The table lists the shear modulus and minimum optical phonon frequency of 7 crystals that contain niobium, calculated with PET-OMat-S in UPET 0.3.1.

| crystal | structure | shear modulus (GPa) | min. optical phonon at Γ (cm⁻¹) |
|---|---|---|---|
| Ta5NbN6 | P-62m | 174.63 | 152.2 |
| ZrNbSiC | R3m | 37.60 | 147.1 |
| TaNbNi6 | P4/mmm | 53.93 | 112.2 |
| NbW2Mo2 | Fmm2 | 106.07 | 74.5 |
| TiNb2CoCu6 | P4mm | 32.81 | 64.9 |
| Ta2Nb3C5 | P-6m2 | 98.48 | 50.0 |
| ZrTaNb4N6 | C2/m | 101.75 | -34.4 |

The minimum optical phonon frequency ranges from -34.4 cm⁻¹ for ZrTaNb4N6 to 152.2 cm⁻¹ for Ta5NbN6. The minimum optical phonon frequency does not follow the shear modulus in any clear way for these crystals.

In the table of phonon frequencies, negative values stand for imaginary frequencies, which indicate that the structure is not stable in this form.